**Calculated maximum atomic spin moment and distance to the site's neighbours of point defects in crystals that contain gallium**

This table collects the calculated maximum atomic spin moment and distance to the site's neighbours of 9 point defects in crystals that contain gallium. All values come from PBEsol calculations carried out in the unnamed plane-wave code.

| crystal | crystal structure | defect | max. spin moment of an atom (μB) | mean distance to neighbours (Å) |
|---|---|---|---|---|
| Zr3Mn2Ga6 | Pmmn | 8.33% Ge | 2.021 | 2.7224 |
| GaCuW2O8 | P2 | 6.25% N | 0.383 | 1.9124 |
| GaInO3 | R3c | 12.5% Zn | 0.094 | 2.0952 |
| Ga2S3 | Cc | Sb-doped, cell of 40 atoms | 0.247 | 2.5987 |
| Hf3GaC | Cmcm | 16.7% Mn | 2.287 | 2.0545 |
| GaN | wurtzite | Au-doped, cell of 36 atoms | 0.475 | 2.1597 |
| GaSb | zinc blende | Mn-doped, cell of 32 atoms | 3.775 | 2.5986 |
| InGaZnO4 | R3m | Mn-doped, cell of 28 atoms | 3.986 | 2.0282 |
| ScAl2GaN4 | Pm | Cd-doped, cell of 32 atoms | 0.120 | 2.1696 |

In this table the maximum atomic spin moment and the distance to the site's neighbours show no clear relation.